For 10 crystals that contain oxygen we calculated the minimum direct gaps with PBEsol, using CP2K, and the results are collected in the following table. We took the crystal structures as relaxed beforehand with LDA. We list the mean atomic mass for reference. It is worked out from the formula, not from the calculations.

```
crystal      structure  mean atomic mass (u)  minimum direct gap (eV)
TaNbO5              Pm                  50.6                     2.85
SiO2            P3_221                  20.0                     6.08
LaNbO4           P-4m2                  49.3                     1.90
LiNbO3             R3c                  29.6                     3.51
Cu3AgO2           Cmce                  55.1                     0.43
ZrO2            Pca2_1                  41.1                     4.04
Sr3ZrHfTiO9       Amm2                  48.3                     2.95
Li8GeO6         P6_3cm                  14.9                     3.89
Ta3SbO10          Pmm2                  58.9                     1.98
MgO          rock salt                  20.2                     4.95
```

Crystals with a higher mean atomic mass mostly have a smaller minimum direct gap. Not every pair fits. MgO has a mean atomic mass of 20.2 u and Li8GeO6 one of 14.9 u, so the mean atomic mass of MgO is higher, but the minimum direct gap of MgO is larger: 4.95 eV, compared with 3.89 eV for Li8GeO6. SiO2 has the largest minimum direct gap here, 6.08 eV, while Cu3AgO2 has the smallest minimum direct gap, 0.43 eV.